**Results for crystals of three elements: density, formation energy and volume per atom**

Listed here are the density, formation energy and volume per atom of 8 crystals of three elements, as obtained from rev-vdW-DF2 calculations run in VASP.

| crystal | density (g/cm³) | formation energy (eV/atom) | volume per atom (Å³) |
|---|---|---|---|
| TiSnS4 (C2/m) | 3.9 | -0.92 | 21.079 |
| Ta3NbS8 (Imm2) | 6.5 | -1.21 | 19.031 |
| NbWSe4 (C2/m) | 7.7 | -0.70 | 21.199 |
| ZrWSe4 (P3m1) | 7.2 | -0.75 | 22.759 |
| HfPtTe4 (P2/m) | 8.6 | -0.48 | 28.335 |
| V3SnSe8 (P-3m1) | 5.8 | -0.53 | 21.700 |
| Cu7GeO8 (Cm) | 6.1 | -0.66 | 11.071 |
| Sn4TeSe3 (P4mm) | 6.0 | -0.41 | 28.805 |

No crystal in the table exceeds the formation energy of Sn4TeSe3, which is -0.41 eV/atom, and none falls below that of Ta3NbS8, which is -1.21 eV/atom. Crystals with a higher formation energy mostly have a larger volume per atom as well. Compare Cu7GeO8 with TiSnS4. The formation energy of Cu7GeO8 is higher (-0.66 eV/atom against -0.92 eV/atom), while its volume per atom is smaller (11.071 Å³ against 21.079 Å³), contrary to the tendency. The mean formation energy is -0.60 eV/atom for the 4 crystals that contain selenium and -0.82 eV/atom for all others.